### Calculated values of maximum zone-centre phonon frequency without LO shift and minimum optical phonon frequency for crystals of space group Pmmm

Using MACE with MACE-MPA-0, the maximum zone-centre phonon frequency without LO shift and minimum optical phonon frequency were calculated for 11 crystals of space group Pmmm, and the table below presents them side by side.

\begin{tabular}{lrr}
\hline
crystal & max. phonon at Γ, no LO shift (cm⁻¹) & min. optical phonon at Γ (cm⁻¹) \\
\hline
ZrTaSi2 & 350.62 & -107.1 \\
NbAlB4 & 802.46 & 161.5 \\
Co3Pd3Mo2 & 222.73 & 57.8 \\
TaNbV2O8 & 728.95 & -138.5 \\
Al6CoRh3Ru2 & 357.44 & 91.9 \\
TaNb3C4 & 638.68 & 104.7 \\
Fe3Co2Ni7 & 262.05 & 109.8 \\
MnFe2Co & 278.77 & 127.0 \\
Hf3NbN4 & 494.48 & 54.8 \\
SrTiSnPbO6 & 737.46 & -227.1 \\
NbIr2WO8 & 633.99 & -140.5 \\
\hline
\end{tabular}

The minimum optical phonon frequency ranges from −227.1 cm⁻¹ for SrTiSnPbO6 up to 161.5 cm⁻¹ for NbAlB4, so these two crystals mark the lowest and the highest minimum optical phonon frequency in the table. For this set of crystals, the minimum optical phonon frequency and the maximum zone-centre phonon frequency without LO shift vary largely independently of one another. If we separate out the 3 crystals that contain oxygen, their mean minimum optical phonon frequency is −168.7 cm⁻¹, while the others average 75.0 cm⁻¹.

Negative entries in this table of phonon frequencies stand for imaginary frequencies, and their presence shows that the structure is not stable in this form.